Here are 18 crystals that contain magnesium, each with its shear modulus, elastic constant C13 and Debye temperature. The numbers come from calculations with PET-MAD-S 1.6, run in UPET 0.3.1.

| crystal | structure | shear modulus (GPa) | C13 (GPa) | elastic Debye temperature (K) |
|---|---|---|---|---|
| MgTe | wurtzite | 13 | 23 | 195.73 |
| MgCdSe2 | P-6m2 | 15 | 33 | 202.32 |
| MgZnCd2Te4 | P-4m2 | 15 | 33 | 178.48 |
| MgCd3Se2S2 | P3m1 | 17 | 38 | 215.07 |
| Mg4CdSe5 | R3m | 17 | 31 | 240.25 |
| MgCu3Se2S2 | P3m1 | 17 | 58 | 242.65 |
| Mg5TeS4 | R3m | 19 | 34 | 317.32 |
| MgS | wurtzite | 20 | 41 | 365.32 |
| MgSn2Bi2 | R-3m | 20 | 29 | 175.46 |
| MgGePb2N4 | I-4 | 24 | 99 | 236.98 |
| MgZn5Se3S3 | P3m1 | 29 | 38 | 305.68 |
| MgZn4SeS4 | R3m | 30 | 40 | 332.49 |
| Mg3Pb5SeS7 | R3m | 33 | 44 | 265.49 |
| Mg4Sb2O9 | P-3c1 | 93 | 79 | 646.02 |
| MgSiN2 | P3m1 | 98 | 55 | 839.76 |
| MgSiO3 | R-3 | 133 | 70 | 947.12 |
| MgReN2 | P6_3/mmc | 149 | 42 | 588.33 |
| MgGeN2 | R-3m | 155 | 43 | 825.35 |

The elastic constant C13 is highest for MgGePb2N4 (99 GPa) and lowest for MgTe (23 GPa). There is a clear tendency here. The elastic constant C13 is usually higher when the shear modulus is higher. The tendency does not hold for MgReN2 and MgGePb2N4. Of the two, MgReN2 has the higher shear modulus, at 149 GPa compared with 24 GPa. But its elastic constant C13 of 42 GPa is lower than the 99 GPa of MgGePb2N4. The tendency also breaks down for MgZn5Se3S3 and MgCu3Se2S2. With 29 GPa, MgZn5Se3S3 has a higher shear modulus than MgCu3Se2S2, which has 17 GPa. Even so, the elastic constant C13 of MgZn5Se3S3 is lower, at 38 GPa versus 58 GPa. The 3 crystals that contain tellurium have a mean elastic constant C13 of 30 GPa. The others average 49 GPa.

A calculation does not prove that a crystal can be made. Some of the crystals here exist only on paper.